### How crystals that contain nitrogen compare in density, elastic constant C11 and elastic constant C12

Here we compare 9 crystals that contain nitrogen by their density, elastic constant C11 and elastic constant C12. Every value comes from a CHGNet 0.3.0 calculation in the chgnet package.

```
crystal           density (g/cm³)  C11 (GPa)  C12 (GPa)
NbN (I4_1md)                8.017     666.81        401
TaN (WC type)              14.829     372.93        244
ThN (rock salt)            11.815     285.70        165
NbN (rock salt)             8.053     279.06        207
NbPbNO2 (P4/mmm)            8.303     276.32         96
CrN (rock salt)             6.093     264.73        111
LaN (rock salt)             6.836     173.63        133
ZnSnN2 (P3m1)               6.253     155.45         87
Sr3BiN (Pm-3m)              5.566      45.12         26
```

Where the elastic constant C11 is higher, the density tends to be higher too. The trend does not hold for NbN (I4_1md) and ThN. The elastic constant C11 of NbN (I4_1md) (666.81 GPa) exceeds that of ThN (285.70 GPa), while the density of NbN (I4_1md) (8.017 g/cm³) is lower than the 11.815 g/cm³ of ThN. Between Sr3BiN, at 5.566 g/cm³, and TaN, at 14.829 g/cm³, lie the densities of all the other crystals.